Distance to the site's neighbours and change in volume per atom for a set of point defects in crystals that contain manganese

We report the distance to the site's neighbours and change in volume per atom of 9 point defects in crystals that contain manganese, calculated at the CHGNet 0.3.0 level with the chgnet package.

| crystal | crystal structure | defect | mean distance to neighbours (Å) | change in volume (%) |
|---|---|---|---|---|
| V2Mn | CdI2 type | Ti-doped, cell of 27 atoms | 2.75 | 2.05 |
| Mn2WSn | Heusler | 25% Ti | 2.67 | 0.16 |
| MnFeNi4Pd2 | P4/mmm | 25% Cu, +0.5% biaxial strain in the (001) plane | 2.54 | −2.06 |
| MnNi3 | Cu3Au type | Fe-doped, cell of 32 atoms | 2.51 | 0.17 |
| MnCo2Ge | Heusler | 12.5% Ni | 2.50 | 0.20 |
| Mn2Fe2CoNi11 | Pmmm | Cr-doped, cell of 32 atoms | 2.48 | −0.17 |
| MnFe3 | Cmmm | 25% Co | 2.44 | 2.36 |
| MnCd3S4 | I-42m | Ga-doped, cell of 32 atoms | 2.35 | −1.32 |
| Mn6Ga2CN | P4/mmm | 16.7% Cu | 1.94 | 3.35 |

Changes in volume per atom range from −2.06 % for MnFeNi4Pd2 with 25% Cu to 3.35 % for Mn6Ga2CN with 16.7% Cu. We see no systematic dependence of change in volume per atom on distance to the site's neighbours here. On average, change in volume per atom is −0.69 % for the 3 crystals that contain nickel and 1.13 % for the rest.